### Computed density, maximum zone-centre phonon frequency without LO shift and volume per atom for crystals of three elements

For 15 crystals of three elements, we calculated density, maximum zone-centre phonon frequency without LO shift and volume per atom with MACE-MPA-0 in MACE. The results are in the table. The column with mean atomic mass needs no calculation. The formula fixes it.

<table>
<tr><th>crystal</th><th>structure</th><th>density (g/cm³)</th><th>mean atomic mass (u)</th><th>max. phonon at Γ, no LO shift (cm⁻¹)</th><th>volume per atom (Å³)</th></tr>
<tr><td>Sc2InN3</td><td>P-3m1</td><td>5.7</td><td>41</td><td>574.63</td><td>12.003</td></tr>
<tr><td>Hf3NbC4</td><td>R-3m</td><td>11.5</td><td>85</td><td>695.32</td><td>12.248</td></tr>
<tr><td>CrGaF5</td><td>Immm</td><td>3.8</td><td>31</td><td>568.64</td><td>13.589</td></tr>
<tr><td>YNbO4</td><td>P-42_1m</td><td>5.0</td><td>41</td><td>767.83</td><td>13.642</td></tr>
<tr><td>ZrMn4Al8</td><td>I4/mmm</td><td>4.6</td><td>41</td><td>336.74</td><td>14.503</td></tr>
<tr><td>Pd4SiGe</td><td>C2/m</td><td>9.6</td><td>88</td><td>295.95</td><td>15.161</td></tr>
<tr><td>Nb4AsP3</td><td>Cm</td><td>7.0</td><td>67</td><td>293.07</td><td>15.992</td></tr>
<tr><td>LiAu7O4</td><td>C2/m</td><td>11.6</td><td>121</td><td>674.74</td><td>17.341</td></tr>
<tr><td>Sn2As2O7</td><td>P2_1/c</td><td>4.3</td><td>45</td><td>862.41</td><td>17.720</td></tr>
<tr><td>MgNb2S4</td><td>Pnnm</td><td>4.4</td><td>48</td><td>394.94</td><td>18.043</td></tr>
<tr><td>Al5Ga3Au4</td><td>P-42m</td><td>8.3</td><td>94</td><td>284.52</td><td>18.946</td></tr>
<tr><td>La2MnGa6</td><td>Fm-3m</td><td>6.8</td><td>83</td><td>196.15</td><td>20.309</td></tr>
<tr><td>MgGeSe3</td><td>R-3</td><td>4.8</td><td>67</td><td>230.01</td><td>23.311</td></tr>
<tr><td>HfNb3Se8</td><td>Cmmm</td><td>6.1</td><td>91</td><td>220.05</td><td>24.505</td></tr>
<tr><td>HgPb4Te5</td><td>C2/m</td><td>8.1</td><td>167</td><td>102.95</td><td>34.236</td></tr>
</table>

Sn2As2O7 has the highest maximum zone-centre phonon frequency without LO shift, at 862.41 cm⁻¹. HgPb4Te5 has the lowest maximum zone-centre phonon frequency without LO shift, at 102.95 cm⁻¹. A larger volume per atom tends to go with a lower maximum zone-centre phonon frequency without LO shift. Sn2As2O7 is an exception. Its volume per atom is larger than that of CrGaF5 (17.720 Å³ against 13.589 Å³), but its maximum zone-centre phonon frequency without LO shift is higher (862.41 cm⁻¹ against 568.64 cm⁻¹). Sn2As2O7 and MgNb2S4 have nearly the same volume per atom (17.720 Å³ and 18.043 Å³). Their maximum zone-centre phonon frequency without LO shift differs clearly: 862.41 cm⁻¹ against 394.94 cm⁻¹. The 3 crystals that contain oxygen have a mean maximum zone-centre phonon frequency without LO shift of 768.33 cm⁻¹. For the others, the mean is 349.41 cm⁻¹.